# The maximum atomic spin moments of crystals of four elements

Using VASP and HSEsol, we obtained the maximum atomic spin moments of 15 crystals of four elements, listed in the table that follows. Structural relaxation was carried out separately, with PBEsol, ahead of these calculations. The mean atomic mass listed alongside is simply derived from each formula.

| crystal | structure | max. spin moment of an atom (μB) | mean atomic mass (u) |
|---|---|---|---|
| LiMnPO4 | Pnma | 4.60 | 22.41 |
| NaLiMn3O6 | C2 | 3.71 | 26.43 |
| LaNi3B4O12 | R32 | 1.22 | 27.51 |
| SrCaMn2O5 | Pmmm | 3.36 | 35.29 |
| BaSrMn2O6 | P6_3/mmc | 2.93 | 43.08 |
| Sc2TiBiO6 | R3 | 0.51 | 44.28 |
| La2NiSiO6 | P4/mmm | 1.72 | 46.06 |
| TiFe2BiO6 | R3 | 4.10 | 46.45 |
| Sr2NbRuO6 | P4/mbm | 0.86 | 46.52 |
| Nd2TiZnO6 | P4/mmm | 2.87 | 49.77 |
| Ba2NbFeO6 | P4/mmm | 4.21 | 51.94 |
| Nd2NiSnO6 | P4/mmm | 2.84 | 56.19 |
| La4NiCuO8 | Cmmm | 0.67 | 57.56 |
| Na2Mn2SbAs | P4mm | 4.13 | 58.76 |
| NbVAs2Cl2 | P2/m | 2.25 | 60.77 |

The maximum atomic spin moment is largest for LiMnPO4 (4.60 μB) and smallest for Sc2TiBiO6 (0.51 μB). The mean atomic mass and the maximum atomic spin moment vary largely independently of each other across the table. Of the crystals listed, 3 contain lanthanum. Their maximum atomic spin moment averages 1.20 μB, against 3.03 μB for the remaining ones. La2NiSiO6 and TiFe2BiO6 have almost the same mean atomic mass (46.06 u and 46.45 u) but a clearly different maximum atomic spin moment: 1.72 μB against 4.10 μB. These results say nothing about whether every crystal here can be made. Some are known only from calculations.